**Calculated maximum atomic spin moment and density of states near the Fermi level of films that contain aluminium**

Below are 7 films that contain aluminium with their maximum atomic spin moment and density of states near the Fermi level. Every value comes from an r2SCAN calculation in the unnamed plane-wave code. The crystal structures had been relaxed with PBEsol before these calculations.

| crystal | crystal structure | film | max. spin moment of an atom (μB) | DOS within 0.2 eV of the Fermi level (states/eV per atom) |
|---|---|---|---|---|
| Al6CoNiRu4(010) | Cmmm | 12.4 Å | 0.9 | 0.5 |
| Al2Co3Si(001) | – | 12 Å, Si at the surface | 1.1 | 0.6 |
| Al2CoCu(110) | P4/mmm | 4.0 Å | 1.3 | 0.3 |
| AlCoCu(110) | I4mm | 6.0 Å | 1.5 | 0.5 |
| Al6Co5Ni4Cu5(110) | – | 10 Å, Ni at the surface | 1.9 | 0.5 |
| AlFe(110) | CsCl type | 6.2 Å | 2.4 | 0.8 |
| MnAl2Co(110) | – | 8 Å, Al at the surface | 3.4 | 0.5 |

No clear connection between the density of states near the Fermi level and the maximum atomic spin moment appears among these crystals. Of all entries, MnAl2Co(110) shows the largest maximum atomic spin moment and Al6CoNiRu4(010) the smallest maximum atomic spin moment.